Calculated maximum atomic spin moment and band gap of crystals of space group P-1

Below are the maximum atomic spin moment and band gap of 8 crystals of space group P-1. The values come from r2SCAN calculations done in the unnamed code, not from measurement. The relaxation of the structures was carried out with PBEsol, before the calculations reported here.

```
crystal   max. spin moment of an atom (μB)  band gap (eV)
NiP2O6                               1.676          2.486
Ta2NiO6                              1.629          2.326
Nb2NiO6                              1.615          2.120
V2NiO6                               1.536          1.410
CuPbF6                               0.855          0.000
CuSnF6                               0.805          1.006
TiCuF6                               0.805          0.860
HfTi2VO8                             0.801          0.316
```

At the top of the range in band gap sits NiP2O6 with 2.486 eV, and at the bottom CuPbF6 with 0.000 eV. As a rule, the maximum atomic spin moment tends to be larger where the band gap is larger. Compare CuSnF6 and CuPbF6: CuSnF6 has a larger band gap, 1.006 eV against 0.000 eV, and still its maximum atomic spin moment of 0.805 μB is smaller than the 0.855 μB of CuPbF6. For V2NiO6 1.410 eV, Nb2NiO6 2.120 eV, Ta2NiO6 2.326 eV, where one element moves down a group, the band gap rises at every step. Averaged over the 4 crystals that contain nickel, the band gap is 2.086 eV. For the rest it is 0.545 eV.